Maximum atomic spin moment, change in volume per atom and distance to the site's neighbours computed for a set of point defects in crystals that contain lead

What follows are 9 point defects in crystals that contain lead with their maximum atomic spin moment, change in volume per atom and distance to the site's neighbours. Every value comes from our own HSE06 calculations in the unnamed plane-wave code.

```
crystal,crystal structure,defect,max. spin moment of an atom (μB),change in volume (%),mean distance to neighbours (Å)
Ti3PbO7,P2_1/m,"Ag-doped, cell of 44 atoms",0.5,-0.73,2.2696
PbSe2,I4/mcm,25% V,2.7,-7.58,2.8970
Ti3Pb2O8,C2/m,"Sb-doped, cell of 26 atoms",0.7,1.59,1.9776
PbS,rock salt,"Ni-doped, cell of 32 atoms",1.6,-0.34,2.9445
HfPbO3,R3c,"Al-doped, cell of 30 atoms",0.2,-5.59,2.0073
CaRuPb2O6,R-3,"Sn-doped, cell of 30 atoms",1.7,-0.69,2.1023
PbSe,rock salt,"Ni-doped, cell of 32 atoms",1.6,-0.43,3.0379
PbTe,rock salt,6.25% Re,0.8,-2.14,2.7828
PbTiO3,P4mm,"C-doped, cell of 30 atoms",0.9,0.77,2.0103
```

Do not look for a trend between the change in volume per atom and the distance to the site's neighbours here, because the table does not show one. The 3 crystals that contain titanium have a mean change in volume per atom of 0.54 %. The others average -2.79 %.